Using CP2K 2026.2 with LDA, I obtained work function and density of states near the Fermi level for 10 films that contain titanium. These are listed in the table. For the structures, I used those obtained earlier by relaxation with PBE.

```json
[
  {"crystal": "Ti3Se4(0001)", "crystal structure": "P6_3/m", "film": "8.9 Å", "work function (eV)": 4.7, "DOS within 0.2 eV of the Fermi level (states/eV per atom)": 0.8},
  {"crystal": "TiV4Si3(101)", "crystal structure": "I4/mcm", "film": "8.5 Å", "work function (eV)": 4.5, "DOS within 0.2 eV of the Fermi level (states/eV per atom)": 0.9},
  {"crystal": "ZrTiSi2(100)", "crystal structure": "Pmn2_1", "film": "5.6 Å", "work function (eV)": 4.1, "DOS within 0.2 eV of the Fermi level (states/eV per atom)": 0.6},
  {"crystal": "Ti3CN2(10-10)", "crystal structure": "P-3m1", "film": "5.2 Å", "work function (eV)": 4.1, "DOS within 0.2 eV of the Fermi level (states/eV per atom)": 0.5},
  {"crystal": "Ti4InSbC2(11-20)", "crystal structure": "P-6m2", "film": "8.0 Å", "work function (eV)": 4.0, "DOS within 0.2 eV of the Fermi level (states/eV per atom)": 0.6},
  {"crystal": "TiMoHN(11-20)", "crystal structure": "R3m", "film": "8.9 Å", "work function (eV)": 3.8, "DOS within 0.2 eV of the Fermi level (states/eV per atom)": 0.7},
  {"crystal": "TiMoC(11-20)", "crystal structure": "P3m1", "film": "7.5 Å", "work function (eV)": 3.8, "DOS within 0.2 eV of the Fermi level (states/eV per atom)": 0.8},
  {"crystal": "Ti2AlN(11-20)", "crystal structure": "P6_3/mmc", "film": "7.5 Å", "work function (eV)": 3.4, "DOS within 0.2 eV of the Fermi level (states/eV per atom)": 0.7},
  {"crystal": "Ti2O(10-10)", "crystal structure": "CdI2 type", "film": "5.2 Å", "work function (eV)": 3.4, "DOS within 0.2 eV of the Fermi level (states/eV per atom)": 1.7},
  {"crystal": "Ti4O5(100)", "crystal structure": "I4/m", "film": "13.3 Å", "work function (eV)": 2.9, "DOS within 0.2 eV of the Fermi level (states/eV per atom)": 0.5}
]
```

Within this set, the work function does not follow the density of states near the Fermi level in any recognizable manner. The largest value of work function in this set, 4.7 eV, is that of Ti3Se4(0001). The smallest, 2.9 eV, is that of Ti4O5(100).